Crystals that contain calcium: minimum direct gaps

Here are 10 crystals that contain calcium. The columns show minimum direct gaps. These are calculated values. The method is HSE06, and the program is VASP. The crystal structures were relaxed beforehand with PBEsol. The atomic mass values are not results of the calculations. They follow from the composition in the formula.

| crystal | mean atomic mass (u) | minimum direct gap (eV) |
|---|---|---|
| SrCaAsBr (P4/mmm) | 70.6 | 0.4 |
| CaZr3Pb2O9 (P4mm) | 58.1 | 4.6 |
| Ca2Ti2S3O3 (Fmm2) | 32.0 | 1.3 |
| BaCaTi2O6 (P4mm) | 36.9 | 3.7 |
| SrCaTi2O6 (I-42m) | 31.9 | 3.7 |
| Ca3BPO3 (P6_3/mmc) | 26.3 | 3.4 |
| CaCl2 (Pnnm) | 37.0 | 7.1 |
| Ca2TeSe (P4/nmm) | 71.7 | 2.3 |
| CaTi3Pb2O9 (P4mm) | 49.5 | 4.0 |
| CaTi2SnO6 (P4mm) | 35.1 | 3.7 |

The top value of the minimum direct gap belongs to CaCl2: 7.1 eV. The bottom value belongs to SrCaAsBr: 0.4 eV. The minimum direct gap and the mean atomic mass show no clear relation in this table.